### Data set: surface energy and minimum direct gap of films that contain phosphorus

What follows is a table of surface energy and minimum direct gap for 6 films that contain phosphorus, computed with Quantum ESPRESSO 7.5 at the PBEsol level.

| crystal | crystal structure | film | surface energy (J/m²) | minimum direct gap (eV) |
|---|---|---|---|---|
| Al2GaP3(11-20) | P3m1 | 7.7 Å | 0.9 | 1.4 |
| MgZn2P2(11-20) | P-3m1 | 7.8 Å | 0.9 | 0.9 |
| Al2GaAs2P(100) | Imm2 | 7.9 Å | 0.8 | 1.5 |
| GaP(10-10) | wurtzite | 6.6 Å | 0.7 | 1.5 |
| Ga3As2P(100) | Pmn2_1 | 4.0 Å | 0.6 | 1.8 |
| Al3P2N(11-20) | P3m1 | 3.6 Å | 0.5 | 1.8 |

In general, the minimum direct gap runs against the surface energy: where the surface energy is higher, the minimum direct gap is usually smaller.